## Crystals that contain oxygen, band gap and density

The table lists the band gap and density of 11 crystals that contain oxygen, calculated with AM05 in VASP 6.6.1.

```
crystal    structure  band gap (eV)  density (g/cm³)
Li2TiMoO6     P4/mmm          0.000            3.753
ScTaGe2O6      Fm-3m          1.648            6.096
HfCdO3          Pnma          2.488            9.138
Ba2ZrHfO6      Fm-3m          3.292            7.299
Y2Sc2O        P4/mmm          0.000            4.495
TiIrW2O8        Cmm2          0.000            9.353
LuVO4       I4_1/amd          2.832            6.262
Zn3HgO4         P3m1          0.000            7.304
NaLiNb2O6         R3          3.158            4.521
NbAlPb2O6     P4/mmm          0.845            8.613
ScNbO4          Cmmm          1.959            4.659
```

For these crystals, the band gap gives no clear indication of the density. The density ranges from 3.753 g/cm³ for Li2TiMoO6 to 9.353 g/cm³ for TiIrW2O8. It should be kept in mind that these calculations do not decide whether all of the crystals can be made, and that some exist only on paper.